# Degree of spin polarisation near the Fermi level and maximum atomic spin moment of crystals of space group P-6m2

The table below lists the degree of spin polarisation near the Fermi level and maximum atomic spin moment of 6 crystals of space group P-6m2, as calculated with LDA in PySCF. Structural relaxation was carried out earlier with PBEsol, and the relaxed structures served as input for these calculations. The mean atomic mass is taken from the chemical formula and does not depend on the calculations.

```
crystal    degree of spin polarisation (%)  max. spin moment of an atom (μB)  mean atomic mass (u)
TbSnAs                                77.5                             6.520                 117.5
TbInAs                                76.8                             6.524                 116.2
TbGaAs                                75.0                             6.424                 101.2
FeSbTe2S2                             12.6                             1.587                  82.8
HfCrN2                                33.5                             1.810                  64.6
TbCdAs                                76.5                             6.298                 115.4
```

Across the table, crystals with a higher mean atomic mass mostly have a higher degree of spin polarisation near the Fermi level as well, although the link is not strict. Not every pair fits the tendency. The mean atomic mass of FeSbTe2S2 (82.8 u) is higher than that of HfCrN2 (64.6 u), but the degree of spin polarisation near the Fermi level of FeSbTe2S2, 12.6 %, is lower than the 33.5 % found for HfCrN2.